### Distance to the site's neighbours and substitution energy across point defects in crystals that contain bismuth

This table gives distance to the site's neighbours and substitution energy for 15 point defects in crystals that contain bismuth. Calculations done in VASP 6.6.1 at the r2SCAN level.

```
crystal     crystal structure                             defect  mean distance to neighbours (Å)  substitution energy (eV)
Al3GaBiAs3                R3m         Zn-doped, cell of 32 atoms                           2.4658                     0.090
KBi2              cubic Laves         Sb-doped, cell of 24 atoms                           3.3235                     0.048
BiSb3Se6                    –  Sn-doped, sheet, cell of 20 atoms                           2.8846                    -0.072
Al3BiSbAs                P3m1         Zn-doped, cell of 24 atoms                           2.5716                     0.579
LuAl2BiO6                  R3         Ge-doped, cell of 40 atoms                           2.1606                     1.144
Bi2SbSe3                P-3m1         Ge-doped, cell of 24 atoms                           2.9114                     0.038
Li2Mg2BiAs              P-4m2         In-doped, cell of 24 atoms                           3.1088                     1.549
SrBi2O6                 P-31m         Ti-doped, cell of 27 atoms                           1.9759                    -5.046
AgBiTe2                  R-3m          P-doped, cell of 28 atoms                           2.7779                     1.109
BaMg2Bi2                P-3m1         Te-doped, cell of 30 atoms                           3.0068                    -0.352
Y2NiPdBi2                 R3m         Co-doped, cell of 24 atoms                           2.7936                     1.057
Na3BiO4                  P2/c         Li-doped, cell of 32 atoms                           2.3489                    -0.242
BaAgBi               P6_3/mmc         Sr-doped, cell of 24 atoms                           3.6564                     0.276
SnBiSbSe4                   –  Cd-doped, sheet, cell of 28 atoms                           2.9212                     0.038
YPtBi            half-Heusler         Sb-doped, cell of 24 atoms                           2.8368                    -0.575
```

The substitution energy of In-doped Li2Mg2BiAs is the highest here, 1.549 eV. That of Ti-doped SrBi2O6 is the lowest, -5.046 eV. Distance to the site's neighbours shows no clear dependence on substitution energy in these rows. Split the table. The 3 crystals that contain oxygen have a mean substitution energy of -1.381 eV. The remaining ones have 0.315 eV.